For 13 crystals that contain titanium, I calculated the mean nearest-neighbour distance, formation energy and density with PET-OMat-S in UPET. The results are in the table below. The column for mean atomic mass requires no calculation, since it follows from the formula.

| crystal | structure | mean nearest-neighbour distance (Å) | mean atomic mass (u) | formation energy (eV/atom) | density (g/cm³) |
|---|---|---|---|---|---|
| TiMo | Cmme | 2.68 | 72 | -0.0220 | 7.32 |
| TiNbAl2Ru | I4mm | 2.67 | 59 | -0.4016 | 6.25 |
| TiTaSiGe | Pmmm | 2.60 | 82 | -0.3231 | 8.50 |
| TiMnRhGe | F-43m | 2.59 | 70 | -0.5864 | 8.63 |
| ZrTiSi4 | Pmmn | 2.55 | 42 | -0.5915 | 4.46 |
| TiTaPt2Si4 | P2/m | 2.53 | 91 | -0.5288 | 9.95 |
| TiMoSi4 | F222 | 2.51 | 43 | -0.5258 | 5.13 |
| HfTi3Si4 | Pmc2_1 | 2.51 | 54 | -0.7653 | 5.79 |
| TiCoCu2 | P4mm | 2.48 | 58 | -0.1172 | 7.68 |
| Ti3NiSi8 | Pm-3m | 2.35 | 36 | -0.1267 | 3.59 |
| Zr3TiN4 | Cmmm | 2.24 | 47 | -1.7686 | 6.79 |
| Hf3Ti2N5 | Immm | 2.19 | 70 | -1.7848 | 10.65 |
| TiNbMoN3 | Imm2 | 2.12 | 46 | -0.9833 | 7.51 |

The density and the mean atomic mass tend to rise together: crystals with a higher density mostly show a higher mean atomic mass. This does not hold for TiNbMoN3 and TiNbAl2Ru. The density of TiNbMoN3 is higher, at 7.51 g/cm³ against 6.25 g/cm³, but its mean atomic mass is lower, at 46 u against 59 u. The lower density of TiNbAl2Ru compared with TiNbMoN3 comes from the space its atoms occupy. Each takes up 15.726 Å³ on average, against 10.267 Å³, and this outweighs their greater mass. At 10.65 g/cm³, the density of Hf3Ti2N5 is the highest in the table. That of Ti3NiSi8, at 3.59 g/cm³, is the lowest.